Worked example with crystals of two elements: electron mean free path at 300 K, c-axis phonon-limited resistivity at 300 K and maximum zone-centre phonon frequency without LO shift

The table below lists the electron mean free path at 300 K, c-axis phonon-limited resistivity at 300 K and maximum zone-centre phonon frequency without LO shift of 7 crystals of two elements, all calculated with PBEsol in the unnamed code.

| crystal | structure | electron mean free path at 300 K (nm) | c-axis phonon-limited resistivity at 300 K (μΩ cm) | max. phonon at Γ, no LO shift (cm⁻¹) |
|---|---|---|---|---|
| Ti2Cd | I4/mmm | 6.72 | 37.2 | 274.15 |
| CuRu5 | P-6m2 | 5.97 | 20.1 | 273.90 |
| Cu2Ru | CdI2 type | 5.93 | 14.3 | 245.68 |
| TaMo7 | P4/mmm | 14.09 | 7.2 | 266.06 |
| Al6Ag | R-3 | 12.84 | 6.5 | 292.96 |
| NbW2 | CdI2 type | 23.22 | 3.7 | 240.45 |
| ZnNi | P4/mmm | 27.59 | 2.5 | 267.00 |

As a general pattern, the electron mean free path at 300 K tends to be shorter where the c-axis phonon-limited resistivity at 300 K is higher. Some crystals may not follow it. Not every pair follows it. Compare Ti2Cd and Cu2Ru: the c-axis phonon-limited resistivity at 300 K of Ti2Cd is 37.2 μΩ cm, that of Cu2Ru is 14.3 μΩ cm, but for the electron mean free path at 300 K we find 6.72 nm for Ti2Cd and 5.93 nm for Cu2Ru, so the electron mean free path at 300 K of Ti2Cd is longer.